# Calculated maximum zone-centre phonon frequency without LO shift, volume per atom and Young's modulus of crystals that contain silicon

The table summarizes PET-OMat-S results from UPET for the maximum zone-centre phonon frequency without LO shift, volume per atom and Young's modulus of 9 crystals that contain silicon. Unlike the other columns, the mean atomic mass comes from the formula alone rather than from the calculations.

```
crystal       structure  mean atomic mass (u)  max. phonon at Γ, no LO shift (cm⁻¹)  volume per atom (Å³)  Young's modulus (GPa)
AlCo2Ni2Si7        Fmm2                  38.2                                 392.1                  13.2                 141.80
Ti3MoSi4           Pmmm                  44.0                                 400.1                  14.6                 133.09
CaLi4MgSi2          R3m                  18.5                                 409.3                  18.9                  51.18
NbMo3Si3Ge           Pm                  67.2                                 417.0                  15.5                 199.12
HfW3Si3Ge            Pm                 110.9                                 450.0                  15.3                 235.62
Si3P4              P6_3                  29.7                                 526.0                  21.7                  92.58
TaAlSiC             R3m                  62.0                                 639.1                  13.4                 212.32
Zn4Si2GeSnN8         P1                  38.8                                 821.9                  11.6                 234.90
HfSi2C3            P3m1                  45.1                                 839.6                  12.4                 195.17
```

- There is a general trend for the mean atomic mass to be higher where the Young's modulus is higher.
- Zn4Si2GeSnN8 does not fit this tendency: its Young's modulus is higher than that of NbMo3Si3Ge (234.90 GPa against 199.12 GPa), yet its mean atomic mass is lower (38.8 u against 67.2 u).
- The highest Young's modulus in the table belongs to HfW3Si3Ge (235.62 GPa), and the lowest to CaLi4MgSi2 (51.18 GPa).
- Compare HfW3Si3Ge (Young's modulus 235.62 GPa, mean atomic mass 110.9 u) with Zn4Si2GeSnN8 (Young's modulus 234.90 GPa, mean atomic mass 38.8 u): nearly equal in Young's modulus, yet clearly apart in mean atomic mass.
- The mean Young's modulus is 223.21 GPa among the 3 crystals that contain germanium and 137.69 GPa among the rest.